Calculated values of volume per atom and density across crystals of two elements

For 13 crystals of two elements, we calculated the volume per atom and density with PBE, using VASP, and the results are collected in the table below. The mean atomic mass listed here is fixed by the formula and is therefore not an outcome of the calculations.

```
crystal,structure,mean atomic mass (u),volume per atom (Å³),density (g/cm³)
As4Te3,Im-3m,97.50,25.4,6.37
BiP2,R-3m,90.31,27.5,5.46
NbMn,NiAs type,73.92,15.8,7.75
MgBr3,P4/mmm,66.00,26.0,4.21
ZrC3,R32,31.81,11.3,4.68
BeS,zinc blende,20.54,14.5,2.35
IrRu2,CdI2 type,131.45,14.1,15.51
HfC3,Cu3Au type,53.63,9.5,9.35
Zn5O2,I4/mmm,51.27,16.0,5.33
HgH,NiAs type,100.80,14.8,11.34
BAs,WC type,42.87,12.8,5.54
Ge5F,F-43m,63.69,19.0,5.57
Al2Pt,P-6m2,83.01,15.6,8.82
```

- The density ranges from 2.35 g/cm³ for BeS up to 15.51 g/cm³ for IrRu2.
- The mean atomic mass and the density largely move together, so a higher mean atomic mass mostly comes with a higher density.
- The trend does not hold for BiP2 and HfC3. Although the mean atomic mass of BiP2, 90.31 u, is higher than that of HfC3, 53.63 u, its density is lower, at 5.46 g/cm³ against 9.35 g/cm³.
- The atoms of BiP2 take up more space than those of HfC3, at 27.5 Å³ compared with 9.5 Å³, and this outweighs their greater mass, making BiP2 the less dense crystal.